# Calculated outward shift of the neighbours and maximum shift of a host atom of point defects in crystals that contain phosphorus

The table lists outward shift of the neighbours and maximum shift of a host atom for 8 point defects in crystals that contain phosphorus, calculated with r2SCAN in the unnamed plane-wave code.

| crystal | crystal structure | defect | mean outward shift of neighbours (Å) | max. shift of a host atom (Å) |
|---|---|---|---|---|
| TiP | rock salt | Ti vacancy, cell of 31 atoms | -0.05 | 0.05 |
| Sr2Au2AsP | P-6m2 | Au-on-As antisite, cell of 24 atoms | 0.13 | 0.13 |
| AlP | NiAs type | Al-on-P antisite, cell of 72 atoms | 0.19 | 0.21 |
| GaAlP2 | P3m1 | P-on-Al antisite, cell of 36 atoms | 0.03 | 0.07 |
| Al4Ga3AsP6 | R3m | Ga vacancy (next to 3 As and 1 P), cell of 55 atoms | -0.11 | 0.16 |
| Al2InAs2P | P3m1 | In-on-P antisite, cell of 54 atoms | 0.19 | 0.35 |
| Ga2AsP | P-4m2 | Ga vacancy, cell of 31 atoms | -0.15 | 0.26 |
| Ga5As4P | Cm | As vacancy (site 1 of 4), cell of 29 atoms | -0.21 | 0.72 |

The largest maximum shift of a host atom belongs to the As vacancy in Ga5As4P (0.72 Å), the smallest to the Ti vacancy in TiP (0.05 Å). Sorting by the outward shift of the neighbours gives no clear trend in the maximum shift of a host atom. For the 5 entries that contain arsenic, the mean maximum shift of a host atom comes to 0.32 Å, compared with 0.11 Å for the rest.